# Point defects in crystals that contain tellurium: distance to the site's neighbours, change in volume per atom and substitution energy

The distance to the site's neighbours, change in volume per atom and substitution energy of 10 point defects in crystals that contain tellurium were calculated with PBE+D3(BJ) in VASP 6.6.1, and the results are collected in the following table.

| crystal | crystal structure | defect | mean distance to neighbours (Å) | change in volume (%) | substitution energy (eV) |
|---|---|---|---|---|---|
| ZrSiTe | P4/nmm | P-doped, cell of 48 atoms | 2.65 | −2.3 | 0.214 |
| CdMoTeO6 | P-42_1m | Cu-doped, cell of 36 atoms | 2.01 | −1.9 | 2.299 |
| RhTe2 | CdI2 type | P-doped, cell of 27 atoms | 2.29 | −0.7 | 0.751 |
| Pt4Te3Se5 | P3m1 | Cl-doped, cell of 36 atoms | 2.60 | −0.4 | 0.413 |
| Bi3SbTe6 | Cm | Pb-doped, cell of 30 atoms | 3.20 | −0.4 | 0.201 |
| Sb2TeSe2 | R3m | Bi-doped, cell of 35 atoms | 3.00 | −0.1 | 0.609 |
| Hf2Te2SeS | P3m1 | As-doped, cell of 24 atoms | 2.62 | 0.0 | 2.020 |
| PdPtTe2 | R3m | Bi-doped, cell of 28 atoms | 2.70 | 0.4 | 0.291 |
| InTe | P6_3/mmc | Pb-doped, cell of 32 atoms | 3.00 | 0.6 | 0.862 |
| BiSb3Te3Se3 | R3m | Cl-doped, cell of 30 atoms | 3.09 | 0.7 | −0.194 |

Substitution energy and distance to the site's neighbours are negatively correlated in this set: crystals whose substitution energy is higher mostly have a smaller distance to the site's neighbours. The trend does not hold for Pb-doped InTe and Cl-doped Pt4Te3Se5. Although the substitution energy of Pb-doped InTe, 0.862 eV, is higher than that of Cl-doped Pt4Te3Se5, 0.413 eV, the distance to the site's neighbours of Pb-doped InTe (3.00 Å) is larger than that of Cl-doped Pt4Te3Se5 (2.60 Å). The 3 crystals that contain antimony have a mean substitution energy of 0.205 eV, compared with 0.979 eV for the others. No crystal in the table exceeds the substitution energy of Cu-doped CdMoTeO6 (2.299 eV), and none falls below that of Cl-doped BiSb3Te3Se3 (−0.194 eV). All defects considered are neutral. Their energies are given for exchange of atoms with the pure elements.